Calculated density, band gap and volume per atom of crystals that contain iodine

For 12 crystals that contain iodine, we report the density, band gap and volume per atom as obtained from calculations with PBE, run in GPAW 26.7.0. The mean atomic mass listed here follows from the formula and is therefore independent of the calculations.

```
crystal      structure  density (g/cm³)  band gap (eV)  mean atomic mass (u)  volume per atom (Å³)
Na3I2Cl          P-3m1              3.2           3.30                    60                30.660
Sr2CuI2Cl4      I4/mmm              3.4           0.00                    70                34.845
SrI2              Pnma              4.2           3.83                   114                44.910
Cs3As2I9         P-3m1              4.4           1.33                   121                45.684
CsGeI3          P4/mbm              4.5           0.63                   117                43.296
Cs2Pb2I3Br3       Pmmm              4.5           1.39                   130                47.992
CsCdI2Cl          Pmmm              4.5           1.69                   107                39.079
CsPbIF2           Pmmm              5.2           2.90                   101                32.304
NaBiI2F2          P4mm              5.3           1.47                    87                27.155
GaInBiI         P6_3mc              5.7           0.00                   130                37.667
CuI               Cmcm              5.9           0.18                    95                26.600
GaCuBiI         P6_3mc              6.2           0.00                   117                31.493
```

The volume per atom ranges from 26.600 Å³ for CuI up to 47.992 Å³ for Cs2Pb2I3Br3. Looking at the mean atomic mass and the volume per atom side by side, the two tend to increase together: a higher mean atomic mass mostly comes with a larger volume per atom. Set against SrI2, GaInBiI breaks the pattern: with 130 u its mean atomic mass is higher than the 114 u of SrI2, but with 37.667 Å³ its volume per atom is smaller than the 44.910 Å³ of SrI2. Averaged over the 5 crystals that contain caesium, the volume per atom is 41.671 Å³. For the remaining crystals the mean is 33.333 Å³.